### Density of states near the Fermi level and work function of films with (10-11) faces

Using the unnamed code with r2SCAN, I obtained density of states near the Fermi level and work function for 10 films with (10-11) faces. These are listed in the table. The geometries had been relaxed with PBEsol before I ran these calculations.

```
crystal             crystal structure                    film  DOS within 0.2 eV of the Fermi level (states/eV per atom)  work function (eV)
TiO(10-11)                      P-62m                   9.5 Å                                                      0.364                3.46
Ti9N2O7(10-11)                      –   7 Å, N at the surface                                                      0.298                3.69
Ti9S2O7(10-11)                      –   7 Å, S at the surface                                                      0.614                4.32
Ti9Se2O7(10-11)                     –  7 Å, Se at the surface                                                      0.651                4.46
Sn4As3(10-11)                    R-3m                  10.6 Å                                                      0.355                4.58
Ni2Cu3(10-11)                    R-3m                   4.3 Å                                                      1.035                4.74
NbCo6Ge6(10-11)                P6/mmm                   3.7 Å                                                      0.735                4.75
GeBi2Te2Se2(10-11)               R-3m                   7.1 Å                                                      0.374                4.89
ZrCo6Si6(10-11)                P6/mmm                   7.3 Å                                                      0.665                5.02
Pt4Os(10-11)                     R-3m                   7.1 Å                                                      1.230                5.57
```

In most cases I see a larger work function go along with a higher density of states near the Fermi level. This does not hold for Ti9S2O7(10-11) and Sn4As3(10-11). Although Ti9S2O7(10-11) has the higher density of states near the Fermi level (0.614 states/eV per atom against 0.355 states/eV per atom), its work function of 4.32 eV is smaller than that of Sn4As3(10-11), 4.58 eV. Comparing Ti9Se2O7(10-11) with GeBi2Te2Se2(10-11) gives another exception. Ti9Se2O7(10-11) has the higher density of states near the Fermi level, 0.651 states/eV per atom compared with 0.374 states/eV per atom. Its work function, however, is smaller, with 4.46 eV for Ti9Se2O7(10-11) and 4.89 eV for GeBi2Te2Se2(10-11). The largest value of work function in this set, 5.57 eV, is that of Pt4Os(10-11). The smallest, 3.46 eV, is that of TiO(10-11). Averaged over the 4 crystals that contain oxygen, the work function is 3.98 eV, against 4.92 eV for the remaining ones.